### Computed data for point defects in crystals that contain gold: substitution energy and change in volume per atom

Listed below are the substitution energy and change in volume per atom of 11 point defects in crystals that contain gold. All values were calculated with PBEsol in VASP 6.6.1.

| crystal | crystal structure | defect | substitution energy (eV) | change in volume (%) |
|---|---|---|---|---|
| Cs4Au7Sn2 | R-3m | Al-doped, cell of 26 atoms | 0.109 | −1.897 |
| InAg9AuSn | Pm | Mg-doped, cell of 24 atoms | −0.735 | 0.370 |
| ScAuSn | half-Heusler | Sb-doped, cell of 24 atoms | 0.410 | 0.232 |
| AuSb2 | Pa-3 | Pb-doped, cell of 24 atoms | 0.168 | 0.392 |
| AgAu | R-3m | Cu-doped, cell of 32 atoms | 0.260 | −0.823 |
| Au3Pt | Cu3Au type | Ni-doped, cell of 32 atoms | 0.214 | −0.726 |
| YScGaAu | P-43m | La-doped, cell of 32 atoms | 0.441 | 1.110 |
| ZnAu2SnTe4 | I-42m | In-doped, cell of 32 atoms | −0.476 | −0.436 |
| MgGaAu | P-62m | Ag-doped, cell of 27 atoms | 0.754 | −0.350 |
| MnAuSb | half-Heusler | Cr-doped, cell of 24 atoms | 0.310 | 0.166 |
| SrAuSi3 | I4mm | Ag-doped, cell of 25 atoms | 0.902 | 0.241 |

Among these crystals, Ag-doped SrAuSi3 has the highest substitution energy, at 0.902 eV, and Mg-doped InAg9AuSn the lowest substitution energy, at −0.735 eV. The data show no clear connection between the substitution energy and the change in volume per atom. The 4 crystals that contain tin have a mean substitution energy of −0.173 eV, the others one of 0.436 eV.